Calculated mean nearest-neighbour distance, density and formation energy of crystals of space group P3m1

For 8 crystals of space group P3m1, the mean nearest-neighbour distance, density and formation energy were calculated with PBEsol using Quantum ESPRESSO, and the results are given below. Unlike the other columns, the mean atomic mass follows directly from each formula.

| crystal | mean nearest-neighbour distance (Å) | mean atomic mass (u) | density (g/cm³) | formation energy (eV/atom) |
|---|---|---|---|---|
| In4Sb3N | 2.57 | 105 | 5.931 | 0.203 |
| SiSn3 | 2.66 | 96 | 5.214 | 0.123 |
| GaB2SbP2 | 2.11 | 46 | 4.632 | 0.037 |
| Pt5Rh2Ru7 | 2.63 | 135 | 16.023 | 0.016 |
| Si5Ge | 2.36 | 36 | 2.887 | 0.010 |
| TiAlInP3 | 2.41 | 47 | 3.506 | -0.334 |
| ZnCoSeO | 2.06 | 55 | 5.827 | -0.384 |
| Y2AlGaN4 | 2.02 | 41 | 4.809 | -1.150 |

Of all entries, SiSn3 has the largest mean nearest-neighbour distance (2.66 Å) and Y2AlGaN4 the smallest (2.02 Å). Across the table, the formation energy tends to be higher in crystals whose mean nearest-neighbour distance is larger. TiAlInP3 departs from this pattern relative to GaB2SbP2. Its mean nearest-neighbour distance is larger, 2.41 Å against 2.11 Å, while its formation energy is lower, -0.334 eV/atom against 0.037 eV/atom.